**Table of formation energy, volume per atom and density for crystals that contain oxygen**

This table holds calculated values of the formation energy, volume per atom and density for 10 crystals that contain oxygen. The calculations were done in SevenNet at the SevenNet-l3i5 level.

| crystal | formation energy (eV/atom) | volume per atom (Å³) | density (g/cm³) |
|---|---|---|---|
| Li4Ti2SiPbO10 (P-4m2) | -2.303 | 11.675 | 4.1 |
| SrCaZrTiO6 (F-43m) | -3.116 | 13.247 | 4.5 |
| SrSc2NbO6 (R32) | -2.898 | 13.195 | 4.6 |
| Sr3ScNbO7 (I4mm) | -2.974 | 14.755 | 4.8 |
| Sr2TiSnO6 (Pmm2) | -2.660 | 13.162 | 5.5 |
| BSbO4 (I4_1/amd) | -1.639 | 9.278 | 5.9 |
| Sr2LiReO6 (I4/m) | -2.336 | 12.666 | 6.1 |
| ZnCuO2 (I4_1/amd) | -0.839 | 9.830 | 6.8 |
| PbTiO3 (R3m) | -2.307 | 12.991 | 7.7 |
| Hf2InAuO6 (P4/mmm) | -2.056 | 13.579 | 9.4 |

Crystals with a larger volume per atom mostly have a lower formation energy, although this is a tendency rather than a strict rule. An exception appears with Hf2InAuO6 and Sr2TiSnO6. The formation energy of Hf2InAuO6 is higher (-2.056 eV/atom, against -2.660 eV/atom for Sr2TiSnO6), even though Hf2InAuO6 has the larger volume per atom (13.579 Å³, against 13.162 Å³). A word of caution: such calculations say nothing about whether all of these crystals can be made, and some of them exist only on paper.